For 8 crystals that contain calcium, the table gives effective hole mass, minimum direct gap and effective electron mass as calculated with PBEsol in SIESTA. The formula alone fixes the mean atomic mass, so it is not a result of the calculations.

| crystal | hole mass (mₑ) | minimum direct gap (eV) | mean atomic mass (u) | electron mass (mₑ) |
|---|---|---|---|---|
| CaAg2S2 (P-3m1) | 0.38 | 0.92 | 63.99 | 0.161 |
| CaZnO2 (P-4m2) | 3.86 | 1.83 | 34.36 | 0.253 |
| Ca2SnO4 (I4/mmm) | 1.26 | 3.00 | 37.55 | 0.370 |
| CaAgPO4 (Cmcm) | 1.48 | 2.90 | 34.70 | 0.411 |
| CsCaH3 (cubic perovskite) | 0.77 | 2.90 | 35.20 | 0.420 |
| Ca3Zr2O7 (I4/mmm) | 1.32 | 3.32 | 34.56 | 0.511 |
| Ca3SeS2 (P-6m2) | 0.66 | 2.51 | 43.89 | 0.567 |
| SrCaZr2O6 (I-42m) | 0.95 | 3.71 | 40.61 | 0.899 |

- In most cases, the crystals with the larger effective electron mass also have the larger minimum direct gap.
- Against this tendency, Ca3SeS2 has a larger effective electron mass than Ca2SnO4 (0.567 mₑ against 0.370 mₑ) and yet a smaller minimum direct gap (2.51 eV against 3.00 eV).
- SrCaZr2O6 has the largest effective electron mass, 0.899 mₑ, and CaAg2S2 the smallest, 0.161 mₑ.